Point defects in crystals that contain indium: defect formation energy, density of states near the Fermi level and maximum shift of a host atom

This table holds calculated defect formation energy, density of states near the Fermi level and maximum shift of a host atom for 10 point defects in crystals that contain indium. The method was PBEsol, and the program was VASP 6.6.1.

\begin{tabular}{lrrrrr}
\hline
crystal & crystal structure & defect & defect formation energy (eV) & DOS within 0.4 eV of the Fermi level (states/eV per atom) & max. shift of a host atom (Å) \\
\hline
InBP2 & R3m & H interstitial, cell of 29 atoms & -0.272 & 0.2 & 1.068 \\
ScTaInC & P-6m2 & O interstitial, cell of 33 atoms & -3.739 & 0.3 & 0.413 \\
Zr2InC & P6\_3/mmc & N interstitial, cell of 33 atoms & -0.311 & 0.4 & 0.412 \\
In7Pt3 & Im-3m & In vacancy (7-fold site), cell of 39 atoms & 1.752 & 0.3 & 0.364 \\
In2CdSnO4 & Pmm2 & Sn-on-Cd antisite, cell of 32 atoms & -0.016 & 0.2 & 0.352 \\
ScIn3 & Cu3Au type & O interstitial, cell of 33 atoms & -2.135 & 0.4 & 0.206 \\
LaInPt4 & F-43m & In-on-Pt antisite, cell of 24 atoms & 0.819 & 0.5 & 0.164 \\
In2Ni & antifluorite & In vacancy, cell of 23 atoms & 1.812 & 0.5 & 0.113 \\
InBAsP & P3m1 & As-on-P antisite, cell of 36 atoms & 0.546 & 0.1 & 0.081 \\
InPd5As & P4/mmm & In vacancy, cell of 27 atoms & 3.576 & 0.3 & 0.050 \\
\hline
\end{tabular}

Top of the range in defect formation energy: the In vacancy in InPd5As, 3.576 eV. Bottom: the O interstitial in ScTaInC, −3.739 eV. A larger maximum shift of a host atom usually goes with a lower defect formation energy in this table. The H interstitial in InBP2 goes against this. Its maximum shift of a host atom is larger than that of the O interstitial in ScIn3 (1.068 Å against 0.206 Å). Yet its defect formation energy is higher (−0.272 eV against −2.135 eV). Each defect is neutral. Its energy counts atoms as exchanged with the pure elements.